**Density and mean nearest-neighbour distance for a set of crystals that contain carbon**

This table lists the density and mean nearest-neighbour distance of 8 crystals that contain carbon. All values were calculated with optB86b-vdW in VASP.

```
crystal            density (g/cm³)  mean nearest-neighbour distance (Å)
SiC (wurtzite)               3.183                                1.890
VC (rock salt)               5.883                                2.071
SiGe2C (P-6m2)               3.571                                2.155
TaNbC (P-3m1)               11.375                                2.192
MoC (WC type)                8.667                                2.194
TaWC2 (P4/mmm)              14.981                                2.204
Ti3Al2W3C4 (P3m1)            9.049                                2.227
Hf5NbC3 (P31m)              11.939                                2.249
```

The largest mean nearest-neighbour distance here is that of Hf5NbC3, 2.249 Å, and the smallest is that of SiC, 1.890 Å. Across the table, a larger mean nearest-neighbour distance tends to go with a higher density. SiGe2C and VC are an example where the tendency fails: the mean nearest-neighbour distance of SiGe2C is larger (2.155 Å against 2.071 Å), and still its density, 3.571 g/cm³, is lower than the 5.883 g/cm³ found for VC. MoC and TaWC2 have nearly the same mean nearest-neighbour distance (2.194 Å and 2.204 Å) but clearly different densities: 8.667 g/cm³ and 14.981 g/cm³.